Set out below are the net spin moment per atom and formation energy of 12 crystals that contain cobalt. Every value was calculated with VASP, using PBE.

```
crystal                net moment per atom (μB)  formation energy (eV/atom)
ZnCo4Pb (P-6m2)                           0.870                       0.405
RbCo9Au5 (P6_3/mmc)                       1.125                       0.377
Mn4CoBi2 (I4/mcm)                         2.197                       0.221
CoNiCu2 (P2/c)                            0.520                       0.048
GaFe2Co (P4/mmm)                          1.524                      -0.128
AlCo3 (Immm)                              1.083                      -0.205
Sr3Co4Sb4 (Fmm2)                          0.000                      -0.423
CaCo3Si6 (Cmcm)                           0.000                      -0.433
Ba2Co4Cu2As5 (I4/mmm)                     0.000                      -0.446
KSr4Co10As10 (I4/m)                       0.176                      -0.560
La4InCo2Ge4 (C2/m)                        0.152                      -0.672
HfCoP (Pnma)                              0.000                      -1.139
```

Taken as a whole, the table shows the net spin moment per atom increasing with the formation energy, albeit not in every case. The tendency does not hold for ZnCo4Pb and GaFe2Co. Although the formation energy of ZnCo4Pb is higher (0.405 eV/atom as against -0.128 eV/atom), its net spin moment per atom of 0.870 μB is smaller than the 1.524 μB of GaFe2Co. A similar departure is seen for Sr3Co4Sb4 relative to KSr4Co10As10: with a formation energy of -0.423 eV/atom against -0.560 eV/atom, Sr3Co4Sb4 has the higher value, and yet its net spin moment per atom is smaller, 0.000 μB compared with 0.176 μB for KSr4Co10As10.